### Crystals of space group P4/mmm: density, elastic constant C11 and elastic constant C44

Each row gives one of 16 crystals of space group P4/mmm, with the density, elastic constant C11 and elastic constant C44 calculated with PBEsol in the unnamed code.

```
crystal	density (g/cm³)	C11 (GPa)	C44 (GPa)
LiLaIn6	7.2	73.41	29.44
Y3Zn2Cu	6.0	105.62	39.60
SrMgO2	4.3	202.93	73.00
ZrSF2	3.2	232.28	21.61
Mg2ZrTiO6	3.8	281.61	55.09
Ba2ZrSnO6	6.7	301.38	89.24
AlGaRu2	9.4	337.93	134.75
CoMoSi4	5.9	340.00	126.53
Ba2TaAlO6	7.6	341.63	124.26
Ta2IrW	18.9	374.79	99.28
Ta3Ru2W	16.2	375.35	97.30
BaSrTa2O6	8.6	403.56	64.49
Nb2RuMo	10.0	419.41	79.97
TaCo2Rh	13.3	430.15	198.41
Ti2Ru3W	11.3	450.31	114.25
NbIrRu2	14.1	461.76	227.90
```

At 18.9 g/cm³, the density of Ta2IrW is the highest in the table. That of ZrSF2, at 3.2 g/cm³, is the lowest. Where the elastic constant C11 is higher, the density is usually higher as well. Compared with LiLaIn6, Mg2ZrTiO6 has the higher elastic constant C11 (281.61 GPa against 73.41 GPa) and still the lower density (3.8 g/cm³ against 7.2 g/cm³).

Calculations of this kind do not show whether all of these crystals can be made, and some exist only on paper.